**Point defects in crystals that contain titanium: maximum atomic spin moment and maximum gap near the Fermi level**

Below are the maximum atomic spin moment and maximum gap near the Fermi level of 6 point defects in crystals that contain titanium. All values come from HSEsol calculations run in the unnamed plane-wave code. The geometries come from an earlier relaxation with PBE.

| crystal | crystal structure | defect | max. spin moment of an atom (μB) | max. gap near the Fermi level (eV) |
|---|---|---|---|---|
| MgTiO3 | R-3 | Sb-doped, cell of 40 atoms | 0.1 | 2.52 |
| BaTiO3 | P4mm | O vacancy (2-fold site), cell of 39 atoms | 0.2 | 2.65 |
| BaSrTi2O6 | P4mm | Ti vacancy (6-fold site), cell of 29 atoms | 0.6 | 1.07 |
| Mg2TiO4 | spinel | Mg vacancy, cell of 27 atoms | 0.4 | 4.29 |
| ZrTiS4 | Pmmn | Fe-doped, cell of 24 atoms | 3.4 | 0.67 |
| HfTiO4 | C2/m | Hf vacancy, cell of 35 atoms | 0.5 | 2.21 |

There is a tendency for a larger maximum gap near the Fermi level to come with a smaller maximum atomic spin moment, with some exceptions. The trend does not hold for the Mg vacancy in Mg2TiO4 and Sb-doped MgTiO3. The maximum gap near the Fermi level is 4.29 eV for the Mg vacancy in Mg2TiO4 and 2.52 eV for Sb-doped MgTiO3, while the maximum atomic spin moment is 0.4 μB for the Mg vacancy in Mg2TiO4, which is larger than the 0.1 μB of Sb-doped MgTiO3. The maximum atomic spin moment is largest for Fe-doped ZrTiS4 (3.4 μB) and smallest for Sb-doped MgTiO3 (0.1 μB).